# Crystals of three elements and their maximum atomic spin moments

We calculated the maximum atomic spin moments of 8 crystals of three elements with LDA, using SIESTA, and the results are listed below. The geometries come from an earlier relaxation with rev-vdW-DF2. We list the mean atomic mass for reference. It is obtained from the formula alone.

```
crystal   structure  mean atomic mass (u)  max. spin moment of an atom (μB)
ReWTe4        P-3m1                 146.7                             0.001
NbFeSe4       P-6m2                  77.4                             1.704
FeNiCl4        C2/m                  42.7                             3.539
NiIBr           R3m                  88.5                             1.206
PtReSe4        P3m1                 116.2                             0.711
Cr2TeSe2        R3m                  77.9                             3.036
Fe2PBr         P3m1                  55.6                             2.060
ReSnSe4        P3m1                 103.5                             0.645
```

Among these crystals, FeNiCl4 has the largest maximum atomic spin moment (3.539 μB) and ReWTe4 the smallest (0.001 μB). On the whole, a larger maximum atomic spin moment goes with a lower mean atomic mass in this table. Expect some exceptions. The tendency does not hold for PtReSe4 and ReSnSe4. The maximum atomic spin moment of PtReSe4 is 0.711 μB and that of ReSnSe4 is 0.645 μB, but the mean atomic mass of PtReSe4 (116.2 u) is higher than that of ReSnSe4 (103.5 u).